**Computed values of formation energy, density and mean nearest-neighbour distance for crystals that contain palladium**

In the table that follows, 7 crystals that contain palladium are listed together with their formation energy, density and mean nearest-neighbour distance, as calculated with PET-MAD-S 1.6 in UPET. The mean atomic mass is included for comparison. It is obtained from the formula rather than from the calculations.

```
crystal      structure  formation energy (eV/atom)  density (g/cm³)  mean atomic mass (u)  mean nearest-neighbour distance (Å)
Li2Pd           P6/mmm                      -0.348            4.880                    40                                2.510
Zn2AlPd          F-43m                      -0.341            7.742                    66                                2.640
LaInPd           P-62m                      -0.890            8.251                   120                                2.964
PdPtSi2             Cc                      -0.618            9.957                    89                                2.432
Pd2As            P-62m                      -0.364           10.138                    96                                2.532
Pd2Ge         P6_3/mmc                      -0.411           10.639                    95                                2.584
PdPt3Si2Ge2         Pm                      -0.541           11.784                   112                                2.446
```

- The highest formation energy in the table is found for Zn2AlPd (-0.341 eV/atom), and the lowest formation energy for LaInPd (-0.890 eV/atom).
- As a rule, though not without exceptions, the crystals with the higher mean atomic masses are those with the lower formation energies.
- Comparison of Pd2As with PdPtSi2 shows a departure from this pattern. The mean atomic mass of Pd2As is higher (96 u compared with 89 u), whereas its formation energy is higher (-0.364 eV/atom compared with -0.618 eV/atom).